For 11 crystals that contain oxygen, the maximum zone-centre phonon frequency without LO shift, density, volume per atom and band gap given here were obtained from calculations with LDA+U, performed in the unnamed code.

| crystal | structure | max. phonon at Γ, no LO shift (cm⁻¹) | density (g/cm³) | volume per atom (Å³) | band gap (eV) |
|---|---|---|---|---|---|
| YAuO2 | P6_3/mmc | 702 | 8.4 | 15.7 | 2.5 |
| La2MgHfO6 | R-3 | 729 | 7.7 | 12.5 | 4.3 |
| La2MgSiO6 | R-3 | 781 | 6.7 | 10.6 | 3.9 |
| La2MgTiO6 | R-3 | 740 | 6.4 | 11.7 | 3.6 |
| Cu2O | Pn-3m | 672 | 6.3 | 12.5 | 1.1 |
| YAgO2 | P6_3/mmc | 678 | 6.1 | 15.7 | 2.7 |
| SnSiO4 | Cmmm | 848 | 6.0 | 9.7 | 2.4 |
| SiGeO4 | Cmmm | 894 | 5.4 | 8.4 | 3.4 |
| TiO2 | P4_2/mnm | 814 | 4.3 | 10.2 | 2.3 |
| LiYO2 | P6_3/mmc | 912 | 3.7 | 14.4 | 3.4 |
| Li2O | Pn-3m | 782 | 1.5 | 11.3 | 2.8 |

A higher maximum zone-centre phonon frequency without LO shift is, for the most part, accompanied by a lower density. La2MgHfO6 and Cu2O do not follow the tendency. The maximum zone-centre phonon frequency without LO shift is 729 cm⁻¹ for La2MgHfO6 and 672 cm⁻¹ for Cu2O, so higher for La2MgHfO6, while the density of La2MgHfO6 (7.7 g/cm³) is higher than that of Cu2O (6.3 g/cm³). It should be recognized that such calculations cannot determine whether every crystal listed can actually be prepared. Several are known only from theory.